Here I have collected distance to the site's neighbours and change in volume per atom for 11 point defects in crystals that contain tellurium. All values were calculated with PBE+D3(BJ), using VASP.

```
crystal      crystal structure                                             defect  mean distance to neighbours (Å)  change in volume (%)
W3MoTe4Se4                  Cm                                           12.5% Sb                            2.773                −0.651
InTe                  P6_3/mmc                                             25% As                            2.639                −5.441
Te                      P3_121                                            11.1% P                            2.608                −6.686
WMoTe2S2                  P3m1                                             25% Cl                            2.578                 1.152
Al4TeSe2S                 P3m1  25% Sn, +0.75% biaxial strain in the (0001) plane                            2.695                 0.525
BiSbTe2Se                 P2/m                                            12.5% I                            3.189                 1.631
Hf2TiTe2Se4               P3m1                                             25% Br                            2.760                −1.554
Hf4TeSe7                    Pm                          P-doped, cell of 24 atoms                            2.541                −1.738
TaMoTe2S2                P-6m2                         Se-doped, cell of 24 atoms                            2.623                 1.145
Sb4Te3Se3                  P-1                         Ge-doped, cell of 30 atoms                            2.919                −2.095
Sb2TeSe                   P3m1                         Cl-doped, cell of 36 atoms                            2.944                 0.029
```

Across these crystals, the change in volume per atom does not follow the distance to the site's neighbours in any obvious way. A pair close in distance to the site's neighbours but not in change in volume per atom is Te with 11.1% P and Se-doped TaMoTe2S2: distance to the site's neighbours 2.608 Å and 2.623 Å, change in volume per atom −6.686 % and 1.145 %.